We report here the maximum zone-centre phonon frequency without LO shift, lattice parameter a and linear thermal expansion coefficient at 300 K of 14 crystals of the CsCl type, each calculated with PET-OMAD-S in UPET 0.3.1.

```
crystal  max. phonon at Γ, no LO shift (cm⁻¹)  a (Å)  linear thermal expansion at 300 K (×10⁻⁶/K)
LiHg                                    280.6   3.25                                        38.96
MgHg                                    163.8   3.44                                        26.69
SrCd                                    108.2   3.97                                        22.89
BaCd                                     89.0   4.15                                        21.18
CaCd                                    150.7   3.77                                        20.12
InPd                                    146.2   3.25                                        17.92
LuHg                                     86.7   3.59                                        17.14
MgSc                                    257.5   3.56                                        16.02
YCu                                     144.9   3.42                                        14.40
CuPd                                    220.3   2.96                                        14.10
ScNi                                    201.3   3.12                                        13.03
MgRh                                    283.7   3.08                                        12.58
ScRu                                    214.7   3.16                                         8.99
VCr                                     321.5   2.88                                         8.92
```

Across the table, lattice parameter a and linear thermal expansion coefficient at 300 K broadly rise together. One departure from this trend involves LuHg and LiHg: although the lattice parameter a of LuHg is larger (3.59 Å versus 3.25 Å), its linear thermal expansion coefficient at 300 K, 17.14 ×10⁻⁶/K, is smaller than that of LiHg, 38.96 ×10⁻⁶/K.